Calculated values (PBEsol, VASP) of the mean nearest-neighbour distance and Fermi velocity are tabulated for 11 crystals that contain thallium.

```
crystal,mean nearest-neighbour distance (Å),mean Fermi velocity (×10⁵ m/s)
LaTl (CsCl type),3.394,2.8
Tl2BiSb (P4/mmm),3.350,6.5
ErTl3 (Cu3Au type),3.321,1.9
Ca2LiTl (Heusler),3.296,3.4
TlSbTe2 (P4/mmm),3.277,7.6
InTlSb2 (P4/mmm),3.135,8.4
GaTlTe2 (P4/mmm),3.098,5.1
LiTl (Fd-3m),3.027,6.3
InTlAs2 (P4/mmm),2.862,7.9
AlTlAs2 (P4/mmm),2.783,8.5
InTlP2 (P4/mmm),2.659,8.4
```

Crystals with a higher Fermi velocity mostly have a smaller mean nearest-neighbour distance. An exception is Tl2BiSb: its Fermi velocity is higher than that of Ca2LiTl (6.5 ×10⁵ m/s against 3.4 ×10⁵ m/s), yet its mean nearest-neighbour distance is larger (3.350 Å against 3.296 Å). AlTlAs2 has the highest Fermi velocity (8.5 ×10⁵ m/s) and ErTl3 the lowest Fermi velocity (1.9 ×10⁵ m/s). The Fermi velocity is not monotonic down the group in InTlP2 8.4 ×10⁵ m/s, InTlAs2 7.9 ×10⁵ m/s, InTlSb2 8.4 ×10⁵ m/s. Averaged over the 3 crystals that contain indium, the Fermi velocity is 8.2 ×10⁵ m/s. Over the remaining crystals it is 5.3 ×10⁵ m/s.